The table below lists the bulk modulus and density of 6 crystals that contain copper, all calculated with SevenNet-0+D3(BJ) in SevenNet.

\begin{tabular}{lrrr}
\hline
crystal & structure & bulk modulus (GPa) & density (g/cm³) \\
\hline
CuBSeS & P-4 & 105.62 & 5.09 \\
ScAlCu2O4 & C2/m & 143.35 & 4.81 \\
AlInCu2O4 & P2/m & 148.41 & 5.79 \\
ScInCu2O4 & C2/m & 131.51 & 5.45 \\
NbCuO3 & R-3c & 209.82 & 6.04 \\
Y2InCu3O6 & C2/m & 118.46 & 5.38 \\
\hline
\end{tabular}

Of the crystals in the table, NbCuO3 has the highest bulk modulus, at 209.82 GPa, and CuBSeS has the lowest, at 105.62 GPa. In most cases, a crystal whose bulk modulus is higher also has a higher density. Not every pair follows this. The density of ScAlCu2O4 (4.81 g/cm³) is lower than that of Y2InCu3O6 (5.38 g/cm³), even though ScAlCu2O4 has a higher bulk modulus, 143.35 GPa against 118.46 GPa. A calculation like this says nothing about whether all of these crystals can be made. Some exist only on paper.